### Computed volume per atom, formation energy and density for crystals that contain antimony

For 15 crystals that contain antimony I computed the volume per atom, formation energy and density with PBEsol. The calculations were carried out in VASP, and the table summarizes the results. The mean atomic mass follows from the formula and does not depend on the calculations.

| crystal | structure | mean atomic mass (u) | volume per atom (Å³) | formation energy (eV/atom) | density (g/cm³) |
|---|---|---|---|---|---|
| Li3SbO4 | Pmn2_1 | 26 | 11.4 | -1.8729 | 3.8 |
| YSc3Sb4 | Pm-3m | 89 | 25.6 | -1.0067 | 5.8 |
| Al3GaSb3P | Pm | 68 | 26.7 | -0.1661 | 4.3 |
| Al6Sb5As | P31m | 70 | 28.1 | -0.1507 | 4.2 |
| NbGeSb | P4/nmm | 96 | 18.7 | -0.4156 | 8.5 |
| BSbAsP | R3m | 60 | 18.1 | -0.0087 | 5.5 |
| Ga5BiSb4 | Cm | 104 | 29.2 | -0.0740 | 5.9 |
| AlGa2SbN4 | Pm | 43 | 12.4 | -0.3664 | 5.8 |
| Al2GaBSb3N | Amm2 | 64 | 21.0 | 0.0154 | 5.1 |
| Cu3SbS4 | I-42m | 55 | 19.0 | -0.2623 | 4.8 |
| Pb8Sb4H2O | I4/mmm | 144 | 25.7 | -0.0036 | 9.3 |
| GaIn5Sb3AsP2 | Pm | 95 | 29.3 | -0.0961 | 5.4 |
| Cs2BiSbO4 | C2 | 83 | 23.6 | -1.4932 | 5.8 |
| Ga2In3Sb2As3 | R3m | 95 | 28.5 | -0.1352 | 5.6 |
| Ba2VSbO6 | P4/mmm | 54 | 13.4 | -2.4154 | 6.7 |

Of the crystals in the table, GaIn5Sb3AsP2 has the largest volume per atom, 29.3 Å³, and Li3SbO4 has the smallest, 11.4 Å³. On the whole, the mean atomic mass rises with the volume per atom: where the volume per atom is larger, the mean atomic mass is mostly higher too. An exception is Al3GaSb3P: its volume per atom of 26.7 Å³ is larger than that of NbGeSb (18.7 Å³), but its mean atomic mass is lower, 68 u compared with 96 u.